**Table of longitudinal speed of sound and Debye temperature for crystals that contain germanium**

The table lists the longitudinal speed of sound and Debye temperature of 10 crystals that contain germanium, calculated with BEEF-vdW in VASP 6.6.1.

| crystal | structure | longitudinal speed of sound (km/s) | elastic Debye temperature (K) |
|---|---|---|---|
| RuGeO4 | Cmmm | 7.400 | 614 |
| TiZn2GeO6 | R3 | 7.117 | 590 |
| Ca6SiGeO2 | P4/mmm | 6.478 | 485 |
| Ca6SiGeO2 | Fm-3m | 6.470 | 485 |
| Ca3GeO | Pm-3m | 6.063 | 454 |
| Fe2CoGe | F-43m | 5.798 | 442 |
| W2SiGe3 | Amm2 | 5.772 | 480 |
| Ti4Pd3PtGe4 | P-43m | 4.951 | 310 |
| Ti4PdPt3Ge4 | P-43m | 4.764 | 302 |
| TaSi3Ge4 | P-43m | 4.569 | 270 |

The Debye temperature ranges from 270 K for TaSi3Ge4 to 614 K for RuGeO4. The Debye temperature mostly follows the longitudinal speed of sound: crystals with a higher longitudinal speed of sound generally show a higher Debye temperature. An exception can be seen in Ca3GeO and W2SiGe3. With a longitudinal speed of sound of 6.063 km/s against 5.772 km/s, Ca3GeO has the higher longitudinal speed of sound, and still its Debye temperature is lower: 454 K against 480 K for W2SiGe3.

Not all of these crystals are known to exist outside of calculations, and results of this kind do not decide whether they can be made.